Crystals that contain hafnium: calculated minimum direct gaps

Using PBE0 within VASP, we calculated the minimum direct gaps of 9 crystals that contain hafnium. The results are collected in the table. All calculations were performed on structures previously relaxed at the PBE level. Values of the mean atomic mass follow from the formula of each crystal and are not calculation results.

| crystal | structure | minimum direct gap (eV) | mean atomic mass (u) |
|---|---|---|---|
| ZrHfSe4 | P-4m2 | 1.793 | 98 |
| HfTiPb2O6 | P4mm | 4.641 | 74 |
| ZrHfO4 | P-42_1m | 6.115 | 56 |
| Sr2HfTiO6 | I4/m | 4.912 | 50 |
| HfTiO4 | P-42_1m | 4.756 | 48 |
| Zr3HfO8 | Pmmm | 5.768 | 48 |
| HfGe5N8 | I-4 | 3.186 | 47 |
| HfSiO4 | P2_1/c | 5.482 | 45 |
| ZrHfTi2O8 | Cmm2 | 4.655 | 41 |

The largest minimum direct gap in the table, 6.115 eV, belongs to ZrHfO4, and the smallest, 1.793 eV, to ZrHfSe4. The present results reveal no clear association between minimum direct gap and mean atomic mass. The comparison of HfTiPb2O6 with ZrHfTi2O8 is instructive: the minimum direct gap is practically equal (4.641 eV versus 4.655 eV), while the mean atomic mass differs clearly (74 u versus 41 u).